**Band gap on the k-point mesh and maximum atomic spin moment of crystals that contain fluorine from calculation**

For 9 crystals that contain fluorine I calculated the band gap on the k-point mesh and maximum atomic spin moment with r2SCAN, running the calculations in VASP. The results are in the table that follows. The geometries were fixed in advance by a relaxation with PBE+U, and these calculations used them as they were. A gap below 0.1 eV counts as zero.

\begin{tabular}{lrr}
\hline
crystal & gap on the k-point mesh (eV) & max. spin moment of an atom (μB) \\
\hline
Cs4VCuF8 (I4/mcm) & 0.00 & 2.58 \\
SrMn2TlF7 (Imma) & 3.03 & 4.62 \\
Na2GaNiF7 (Imma) & 3.37 & 1.76 \\
Cs3V2F9 (P6\_3/mmc) & 0.93 & 1.84 \\
KTlNiF6 (Imma) & 1.15 & 1.74 \\
Rb2CoNi3F10 (P-1) & 0.34 & 2.83 \\
LiFeCoF6 (P321) & 0.71 & 4.28 \\
Ba2NiO3F (P4/nmm) & 0.00 & 1.05 \\
TaCrO3F2 (Cmcm) & 1.17 & 2.85 \\
\hline
\end{tabular}

In this table I see no clear relation between the band gap on the k-point mesh and the maximum atomic spin moment.